Survey of minimum direct gap and electron affinity across films with (001) faces

Listed below are 12 films with (001) faces together with their minimum direct gap and electron affinity, each obtained from a PBEsol calculation in GPAW 26.7.0. Note on method: the structures were relaxed with PBE ahead of, and independently of, the calculations reported here.

```
crystal      crystal structure             film  minimum direct gap (eV)  electron affinity (eV)
GeO2(001)             P4_12_12           11.0 Å                     2.04                    6.10
RuP4(001)                  P-1           11.7 Å                     0.28                    4.81
RuTe2(001)                Pa-3           12.9 Å                     0.30                    4.60
MgC2(001)               I4/mmm           14.1 Å                     2.49                    4.51
SrCuO2(001)               Cmcm            4.0 Å                     0.48                    3.92
HfTiO4(001)               P2/c            5.1 Å                     2.69                    3.44
PbS(001)             rock salt           12.1 Å                     1.24                    3.34
Si(001)                   C2/m  4.7 Å, H-capped                     2.06                    3.27
MgS(001)             rock salt            7.8 Å                     3.09                    2.91
PbF2(001)                 Pnma           11.5 Å                     4.45                    2.14
SnF2(001)             P4_12_12            8.5 Å                     4.33                    2.08
Na3HF2(001)               C2/m           19.0 Å                     3.87                    0.71
```

Of the crystals listed, GeO2(001) has the largest electron affinity, at 6.10 eV, and Na3HF2(001) the smallest electron affinity, at 0.71 eV. As a rule, though not without exceptions, the crystals with a larger electron affinity are those with a smaller minimum direct gap. MgC2(001) and PbS(001) illustrate an exception: the electron affinity of MgC2(001) (4.51 eV) is larger than that of PbS(001) (3.34 eV), but the minimum direct gap of MgC2(001) (2.49 eV) is larger than that of PbS(001) (1.24 eV). Among the crystals that contain fluorine, 3 in all, the mean electron affinity comes to 1.64 eV, whereas the other entries give a mean of 4.10 eV.